### Ionisation energy, band gap and electron affinity of films that contain sulfur

We calculated the ionisation energy, band gap and electron affinity of 12 films that contain sulfur with SCAN, using VASP 6.6.1. The results are collected in the table. Before these calculations, all structures had already been relaxed with r2SCAN.

| crystal | crystal structure | film | ionisation energy (eV) | band gap (eV) | electron affinity (eV) |
|---|---|---|---|---|---|
| Zr2HfS6(10-10) | P-3m1 | 8.1 Å | 6.77 | 1.562 | 5.209 |
| InAgS2(010) | Pna2_1 | 12.3 Å | 6.05 | 1.398 | 4.652 |
| Cd2HgTe2S(010) | Imm2 | 6.7 Å | 5.32 | 1.174 | 4.142 |
| AgGaS2(110) | I-42d | 8.2 Å | 6.22 | 2.085 | 4.133 |
| CdHgS2(11-20) | R3m | 4.1 Å | 5.99 | 1.863 | 4.125 |
| CdPb4Te4S(11-20) | R3m | 8.8 Å | 4.96 | 1.181 | 3.784 |
| TlS(101) | I4/mcm | 5.1 Å | 5.17 | 1.618 | 3.552 |
| Zn2TeS(11-20) | R3m | 8.1 Å | 5.71 | 2.232 | 3.473 |
| RbKS3(100) | Cmc2_1 | 14.7 Å | 4.82 | 1.698 | 3.125 |
| YbS(001) | rock salt | 17.0 Å | 5.25 | 2.212 | 3.035 |
| KYS2(11-20) | R-3m | 8.1 Å | 4.91 | 2.903 | 2.009 |
| SrS(110) | rock salt | 12.7 Å | 4.29 | 2.563 | 1.730 |

In most cases, the crystals with the higher ionisation energy also showed the larger electron affinity. An exception to this was found in CdHgS2(11-20) compared with Cd2HgTe2S(010): 5.99 eV against 5.32 eV for the ionisation energy, which is higher for CdHgS2(11-20), but 4.125 eV against 4.142 eV for the electron affinity, which is smaller for CdHgS2(11-20).